### Calculated density and density of states near the Fermi level of crystals of space group Cm

The table below lists the density and density of states near the Fermi level of 10 crystals of space group Cm, calculated with PBE in VASP.

| crystal | density (g/cm³) | DOS within 0.2 eV of the Fermi level (states/eV per atom) |
|---|---|---|
| Si5GeC4 | 3.48 | 0.1 |
| Zn2CdNiO4 | 5.72 | 0.3 |
| Hf2Ti2CN3 | 9.67 | 0.4 |
| InBSbN | 5.39 | 0.4 |
| InNi3Sn3 | 8.35 | 0.5 |
| BaSrBi2Sb2 | 6.55 | 0.5 |
| BaMg2Al2 | 2.87 | 0.5 |
| Ta3Te5Se | 9.12 | 0.5 |
| ZnFePBr | 5.14 | 0.6 |
| Co4NiRh | 9.53 | 1.0 |

No clear tendency links the density of states near the Fermi level to the density in this table. Hf2Ti2CN3 has the highest density in the table, 9.67 g/cm³, and BaMg2Al2 the lowest, 2.87 g/cm³. The calculations do not establish that all of these crystals can be made, and a few of them exist only on paper.